A table of density, mean nearest-neighbour distance and maximum zone-centre phonon frequency without LO shift for crystals that contain tungsten

Here we look at 7 crystals that contain tungsten. Their density, mean nearest-neighbour distance and maximum zone-centre phonon frequency without LO shift were calculated with SevenNet-l3i5, using SevenNet, and are given in the table.

```
crystal    structure  density (g/cm³)  mean nearest-neighbour distance (Å)  max. phonon at Γ, no LO shift (cm⁻¹)
BaNiWSnO6      F-43m            7.421                                2.151                                 799.6
VWCN            P3m1           11.125                                2.126                                 748.2
Ti3WO8          Immm            5.656                                1.967                                 678.7
TiNbCo8W2       P3m1           11.073                                2.452                                 392.6
TiAlPtW         P4mm           12.206                                2.688                                 326.7
Ti2TaW         F-43m           11.239                                2.806                                 216.7
Ta2IrW       Heusler           18.469                                2.783                                 103.4
```

In general, the maximum zone-centre phonon frequency without LO shift goes down as the density goes up, although not in every case. This does not hold for BaNiWSnO6 and Ti3WO8, though: the density of BaNiWSnO6 is higher (7.421 g/cm³ compared with 5.656 g/cm³), yet its maximum zone-centre phonon frequency without LO shift is higher than that of Ti3WO8 (799.6 cm⁻¹ compared with 678.7 cm⁻¹). VWCN (11.125 g/cm³) and TiNbCo8W2 (11.073 g/cm³) hardly differ in density. Their maximum zone-centre phonon frequencies without LO shift, however, are 748.2 cm⁻¹ and 392.6 cm⁻¹.